The table lists the heat capacity at 300 K and volume per atom of 10 crystals of the CsCl type, calculated with PBEsol in Quantum ESPRESSO 7.5.

```
crystal  isobaric heat capacity at 300 K (J/(K·mol of atoms))  volume per atom (Å³)
RbI                                                     27.47                41.225
MgTl                                                    25.84                23.749
SrTl                                                    25.74                32.338
LaTl                                                    25.71                30.154
CaTl                                                    25.39                27.734
YIn                                                     25.26                25.414
InRh                                                    24.91                16.161
CuPd                                                    24.63                12.982
TiRe                                                    23.62                14.639
TiOs                                                    23.00                14.343
```

Crystals with a higher heat capacity at 300 K mostly have a larger volume per atom as well. The tendency fails for MgTl and LaTl. Although MgTl has the higher heat capacity at 300 K, 25.84 J/(K·mol of atoms) against 25.71 J/(K·mol of atoms), its volume per atom of 23.749 Å³ is smaller than the 30.154 Å³ of LaTl. At 41.225 Å³, the volume per atom of RbI is the largest in the set, and at 12.982 Å³, that of CuPd is the smallest. Down the group, the volume per atom rises without a break: MgTl 23.749 Å³, CaTl 27.734 Å³, SrTl 32.338 Å³.